A table of crystals of space group R3m with their Fermi velocity, mean nearest-neighbour distance and formation energy

The table lists 10 crystals of space group R3m with their Fermi velocity, mean nearest-neighbour distance and formation energy. All values were calculated with PBEsol in VASP.

| crystal | mean Fermi velocity (×10⁵ m/s) | mean nearest-neighbour distance (Å) | formation energy (eV/atom) |
|---|---|---|---|
| SiPbBi2 | 5.8 | 2.87 | 0.383 |
| CoCu2Ag | 4.1 | 2.53 | 0.228 |
| MnAgBr2 | 1.6 | 2.51 | -0.106 |
| NbSn2B | 4.9 | 2.49 | 0.140 |
| YAuSeO | 2.6 | 2.38 | -1.512 |
| Ni2AsI | 4.0 | 2.30 | 0.067 |
| InCuSO | 3.5 | 2.23 | -0.614 |
| HfVSiN | 3.3 | 2.21 | -0.939 |
| VCrSiC | 2.3 | 2.11 | -0.366 |
| MnCoN2 | 2.5 | 1.78 | -0.329 |

Crystals with a larger mean nearest-neighbour distance tend to have a higher formation energy as well. The rule is not strict. YAuSeO and MnCoN2 break the pattern. With 2.38 Å against 1.78 Å, YAuSeO has the larger mean nearest-neighbour distance. Its formation energy of -1.512 eV/atom is lower than the -0.329 eV/atom of MnCoN2. SiPbBi2 has the highest formation energy in the table, at 0.383 eV/atom. YAuSeO has the lowest formation energy, at -1.512 eV/atom.